### Results for crystals that contain tungsten: volume per atom and density

The table covers 17 crystals that contain tungsten. Their volume per atom and density were obtained from calculations with r2SCAN in VASP 6.6.1. The column for mean atomic mass is derived from the formula alone.

```
crystal      structure  mean atomic mass (u)  volume per atom (Å³)  density (g/cm³)
AlWMo2            Imm2                 100.7                  15.5            10.81
TiWGe              R3m                 101.4                  16.0            10.52
WGeC2             P3m1                  70.1                  12.6             9.28
NbCo4W           P-6m2                  85.4                  12.1            11.77
ZrAlW2C4          C2/m                  66.7                  10.7            10.32
WC         zinc blende                  97.9                  12.8            12.70
TiWSi2            Pmm2                  72.0                  14.6             8.21
CaWS4           I4_1/a                  58.7                  24.4             3.99
CoPtW2            Pmm2                 155.4                  14.2            18.16
ZrW2MoN4          P3m1                  76.4                  10.6            12.00
Ta2WMoN4         P-6m2                  87.2                  10.5            13.78
AlCu2W          P4/mmm                  84.5                  13.1            10.70
FeW3             Fm-3m                 151.8                  15.0            16.79
CaMg2WO6        P2_1/c                  36.9                  11.5             5.30
PtW3             Pm-3n                 186.7                  15.8            19.67
NbWCN             Pmma                  75.7                  10.5            11.94
Hf2WMoO10           Pm                  56.9                  12.8             7.36
```

- PtW3 marks the upper end of the density range with 19.67 g/cm³, and CaWS4 the lower end with 3.99 g/cm³.
- Where the mean atomic mass is higher, the density is usually higher too.
- The trend does not hold for TiWGe compared with ZrW2MoN4. With a mean atomic mass of 101.4 u against 76.4 u, TiWGe still has the lower density, 10.52 g/cm³ against 12.00 g/cm³.
- TiWGe is less dense than ZrW2MoN4 although its atoms are heavier, since each atom occupies more volume, 16.0 Å³ against 10.6 Å³.

Whether every crystal here can be synthesised is not established by the calculations, and some are purely hypothetical.